### Computed formation energy and effective hole mass for crystals of space group C2/m

Here are the calculated formation energy and effective hole mass of 12 crystals of space group C2/m. Method: r2SCAN+D3(BJ), run in the unnamed code.

| crystal | formation energy (eV/atom) | hole mass (mₑ) |
|---|---|---|
| KZr2BiO6 | -2.694 | 0.726 |
| TiZnO3 | -2.608 | 0.866 |
| Si3CO8 | -1.957 | 1.490 |
| Hf3Se2S4 | -1.776 | 0.311 |
| HfSeS | -1.718 | 0.283 |
| ZrHf2Te2S4 | -1.579 | 0.323 |
| Pt2Sn3S10 | -0.576 | 1.408 |
| Ga2SeS4 | -0.572 | 0.756 |
| BiI | -0.517 | 0.504 |
| SbAsS3 | -0.254 | 0.776 |
| H4C9N2O | -0.067 | 1.926 |
| Ge3As2P | -0.042 | 0.316 |

There is no clear trend between effective hole mass and formation energy among these crystals. The highest formation energy is found for Ge3As2P (-0.042 eV/atom), the lowest formation energy for KZr2BiO6 (-2.694 eV/atom). Crystals that contain oxygen (4 of them) average -1.832 eV/atom in formation energy, the rest -0.879 eV/atom. Hf3Se2S4 and Ge3As2P have nearly the same effective hole mass (0.311 mₑ and 0.316 mₑ). Their formation energy differs clearly: -1.776 eV/atom against -0.042 eV/atom.